We start from a table of 20 crystals of space group Pm. The columns give the volume per atom and Young's modulus, which were obtained from SevenNet-0 calculations run in SevenNet 0.13.0.

| crystal | volume per atom (Å³) | Young's modulus (GPa) |
|---|---|---|
| Cs2PNO6 | 23.436 | 12 |
| Zr2Sn2Te3SeS4 | 28.116 | 26 |
| SiGeSn2 | 28.770 | 40 |
| Ni3Ag2PdSn2 | 15.577 | 58 |
| BaSr2PbHF7 | 18.002 | 61 |
| MnZnCo2F8 | 12.603 | 70 |
| PdPt2RuGe4 | 16.536 | 73 |
| Ni6Pd2SiGe7 | 14.176 | 78 |
| TiPtSiGe | 16.389 | 88 |
| Al3GaAs2P2 | 22.183 | 91 |
| HfCo2PtSi4 | 13.940 | 118 |
| CoPdSi | 12.775 | 119 |
| Co3PdSi2Ge2 | 13.249 | 125 |
| TiNb2Al5Co4 | 13.960 | 125 |
| Nb3Al5Co4 | 14.161 | 130 |
| Zr2TiWSi4 | 16.120 | 136 |
| Ta2W2Si5Ge3 | 14.955 | 145 |
| HfTiNb2O8 | 12.047 | 181 |
| MnFe2NiB4 | 8.055 | 207 |
| Si7SnC8 | 11.227 | 284 |

- Now compare Young's modulus with volume per atom. On the whole, the crystals with a higher Young's modulus are the ones whose volume per atom is smaller.
- A departure from this is found for Zr2TiWSi4 and MnZnCo2F8. Although the Young's modulus of Zr2TiWSi4 is higher (136 GPa versus 70 GPa), its volume per atom is larger (16.120 Å³ versus 12.603 Å³).
- Al3GaAs2P2 and Ni3Ag2PdSn2 also go against the tendency. The Young's modulus of Al3GaAs2P2 is higher (91 GPa versus 58 GPa), and still the volume per atom of Al3GaAs2P2, at 22.183 Å³, is larger than that of Ni3Ag2PdSn2, at 15.577 Å³.
- Of all the crystals listed, Si7SnC8 has the highest Young's modulus, 284 GPa, while Cs2PNO6 has the lowest, 12 GPa.